r2SCAN calculations in VASP supply the density of states near the Fermi level and maximum atomic spin moment for the 12 films that contain iron of this table. The crystal structures were relaxed with PBE beforehand.

\begin{tabular}{lrrrr}
\hline
crystal & crystal structure & film & DOS within 0.2 eV of the Fermi level (states/eV per atom) & max. spin moment of an atom (μB) \\
\hline
FeNi(11-20) & R-3m & 5.0 Å & 1.0 & 3.194 \\
CaFe2SbP(101) & – & 7 Å, Sb at the surface & 0.6 & 2.667 \\
AlFe3(110) & – & 8 Å, Fe at the surface & 0.8 & 2.834 \\
SrFe2As2(101) & I4/mmm & 3.8 Å & 0.3 & 2.591 \\
FeCo(11-20) & WC type & 6.2 Å & 0.7 & 3.081 \\
CaFe2AsP(101) & – & 7 Å, As at the surface & 0.6 & 2.481 \\
FeNi2(100) & I4/mmm & 5.0 Å & 1.1 & 3.103 \\
LiFeAs(100) & P4/nmm & 7.6 Å & 0.5 & 2.523 \\
Na2Fe2SnAs(100) & – & 8 Å, Sn at the surface & 0.5 & 2.752 \\
MnFeNi2(100) & I-4m2 & 5.3 Å & 0.8 & 4.047 \\
Fe3CoNi2(010) & C2/m & 3.6 Å & 1.0 & 3.167 \\
SrFe2BiAs(101) & – & 8 Å, Bi at the surface & 0.5 & 2.748 \\
\hline
\end{tabular}

As a rule, the maximum atomic spin moment is larger where the density of states near the Fermi level is higher, with some exceptions. Compared with MnFeNi2(100), FeNi2(100) has the higher density of states near the Fermi level (1.1 states/eV per atom against 0.8 states/eV per atom) and still the smaller maximum atomic spin moment (3.103 μB against 4.047 μB). Likewise, CaFe2AsP(101) does not follow the tendency relative to Na2Fe2SnAs(100). Its density of states near the Fermi level is higher (0.6 states/eV per atom against 0.5 states/eV per atom), and its maximum atomic spin moment is nevertheless smaller (2.481 μB against 2.752 μB). Of the crystals listed, MnFeNi2(100) has the largest maximum atomic spin moment, at 4.047 μB, and CaFe2AsP(101) the smallest, at 2.481 μB. Crystals that contain nickel, 4 in number, average 3.378 μB in maximum atomic spin moment. The remaining ones average 2.710 μB.